We calculated the distance to the site's neighbours, change in volume per atom and maximum gap near the Fermi level of 15 antimony-doped crystals with PBE, using VASP. The results are given in the table.

```json
[
  {"crystal": "Mg2SiGeO6", "crystal structure": "R3", "defect": "Sb-doped, cell of 40 atoms", "mean distance to neighbours (Å)": 2.12, "change in volume (%)": 2.698, "max. gap near the Fermi level (eV)": 2.6},
  {"crystal": "MgZnO2", "crystal structure": "R-3m", "defect": "Sb-doped, −1.6% biaxial strain in the (0001) plane, cell of 28 atoms", "mean distance to neighbours (Å)": 2.27, "change in volume (%)": 3.744, "max. gap near the Fermi level (eV)": 2.1},
  {"crystal": "Ba2ZrSnO6", "crystal structure": "Fm-3m", "defect": "Sb-doped, cell of 40 atoms", "mean distance to neighbours (Å)": 2.14, "change in volume (%)": 0.995, "max. gap near the Fermi level (eV)": 1.7},
  {"crystal": "ZnSiO3", "crystal structure": "R32", "defect": "Sb-doped, cell of 40 atoms", "mean distance to neighbours (Å)": 2.12, "change in volume (%)": 4.116, "max. gap near the Fermi level (eV)": 1.5},
  {"crystal": "RbAu3Se2", "crystal structure": "P-3m1", "defect": "Sb-doped, cell of 36 atoms", "mean distance to neighbours (Å)": 2.63, "change in volume (%)": -0.385, "max. gap near the Fermi level (eV)": 1.4},
  {"crystal": "GaP", "crystal structure": "zinc blende", "defect": "Sb-doped, cell of 32 atoms", "mean distance to neighbours (Å)": 2.59, "change in volume (%)": 2.358, "max. gap near the Fermi level (eV)": 1.2},
  {"crystal": "ZnS", "crystal structure": "P6_3mc", "defect": "Sb-doped, cell of 32 atoms", "mean distance to neighbours (Å)": 2.70, "change in volume (%)": 3.258, "max. gap near the Fermi level (eV)": 1.2},
  {"crystal": "Al3Ga3As2P4", "crystal structure": "Pmm2", "defect": "Sb-doped, cell of 24 atoms", "mean distance to neighbours (Å)": 2.60, "change in volume (%)": 2.147, "max. gap near the Fermi level (eV)": 1.1},
  {"crystal": "KNaLi2Se2", "crystal structure": "P4mm", "defect": "Sb-doped, cell of 24 atoms", "mean distance to neighbours (Å)": 2.85, "change in volume (%)": 4.174, "max. gap near the Fermi level (eV)": 1.1},
  {"crystal": "MgZnSe2", "crystal structure": "R3m", "defect": "Sb-doped, cell of 28 atoms", "mean distance to neighbours (Å)": 2.85, "change in volume (%)": 2.431, "max. gap near the Fermi level (eV)": 1.0},
  {"crystal": "BaTiFe2O6", "crystal structure": "R3", "defect": "Sb-doped, cell of 40 atoms", "mean distance to neighbours (Å)": 2.05, "change in volume (%)": 2.025, "max. gap near the Fermi level (eV)": 0.7},
  {"crystal": "Si", "crystal structure": "diamond", "defect": "Sb-doped, cell of 32 atoms", "mean distance to neighbours (Å)": 2.59, "change in volume (%)": 1.487, "max. gap near the Fermi level (eV)": 0.5},
  {"crystal": "Na3P", "crystal structure": "P6_3/mmc", "defect": "Sb-doped, cell of 24 atoms", "mean distance to neighbours (Å)": 3.19, "change in volume (%)": 4.399, "max. gap near the Fermi level (eV)": 0.4},
  {"crystal": "InP", "crystal structure": "zinc blende", "defect": "Sb-doped, cell of 32 atoms", "mean distance to neighbours (Å)": 2.78, "change in volume (%)": 1.673, "max. gap near the Fermi level (eV)": 0.3},
  {"crystal": "Mg3MnTe4", "crystal structure": "P-4m2", "defect": "Sb-doped, cell of 32 atoms", "mean distance to neighbours (Å)": 3.04, "change in volume (%)": 2.153, "max. gap near the Fermi level (eV)": 0.2}
]
```

Sb-doped Na3P has the largest change in volume per atom, at 4.399 %, and Sb-doped RbAu3Se2 the smallest, at -0.385 %. In this set, the distance to the site's neighbours does not follow the change in volume per atom in any clear way.